The table below holds the Young's modulus, Poisson's ratio, longitudinal speed of sound and linear thermal expansion coefficient at 300 K of 8 crystals that contain copper, obtained from PET-OMAD-S calculations performed in UPET 0.3.1.

| crystal | Young's modulus (GPa) | Poisson's ratio | longitudinal speed of sound (km/s) | linear thermal expansion at 300 K (×10⁻⁶/K) |
|---|---|---|---|---|
| LuCuS2 (P3m1) | 54.5 | 0.38 | 3.95 | 7.6 |
| CuAuSn (I4/mmm) | 81.9 | 0.37 | 3.46 | 19.5 |
| Sr2CuO3 (Immm) | 144.8 | 0.27 | 5.66 | 12.9 |
| TiAlCu (I4mm) | 151.4 | 0.29 | 6.03 | 12.9 |
| Cu3Rh (Cu3Au type) | 153.9 | 0.36 | 5.01 | 14.1 |
| Cu3Pt (Cu3Au type) | 161.8 | 0.35 | 4.51 | 13.6 |
| Al2InCu3O6 (C2/m) | 166.2 | 0.33 | 6.55 | 6.5 |
| CuIr (WC type) | 256.8 | 0.33 | 4.81 | 9.9 |

Among these crystals, the Poisson's ratio of LuCuS2 is highest, at 0.38. That of Sr2CuO3 is lowest, at 0.27. Crystals with a higher Poisson's ratio tend to have a lower longitudinal speed of sound. Compared with Sr2CuO3, Al2InCu3O6 has a higher Poisson's ratio, 0.33 against 0.27, and nevertheless a higher longitudinal speed of sound, 6.55 km/s against 5.66 km/s.